### Calculated maximum atomic spin moments for crystals of space group P4mm that contain oxygen

Here are maximum atomic spin moments for 8 crystals of space group P4mm that contain oxygen. None of these are measured. They were calculated with PBEsol in Quantum ESPRESSO 7.5. The mean atomic mass does not depend on the method. It follows from the formula.

<table>
<tr><th>crystal</th><th>mean atomic mass (u)</th><th>max. spin moment of an atom (μB)</th></tr>
<tr><td>CoPO3</td><td>27.6</td><td>0.2</td></tr>
<tr><td>ScCoO3</td><td>30.4</td><td>1.4</td></tr>
<tr><td>VCdO3</td><td>42.3</td><td>0.3</td></tr>
<tr><td>BaYCrCuO5</td><td>46.9</td><td>2.0</td></tr>
<tr><td>CuPb2H4Cl2O4</td><td>47.5</td><td>0.6</td></tr>
<tr><td>VPbO3</td><td>61.2</td><td>0.7</td></tr>
<tr><td>MnBiO3</td><td>62.4</td><td>3.1</td></tr>
<tr><td>BiFeO3</td><td>62.6</td><td>3.5</td></tr>
</table>

Crystals with a larger maximum atomic spin moment mostly have a higher mean atomic mass as well. Compare ScCoO3 with CuPb2H4Cl2O4. ScCoO3 has the larger maximum atomic spin moment: 1.4 μB against 0.6 μB. Its mean atomic mass is lower, though: 30.4 u against 47.5 u.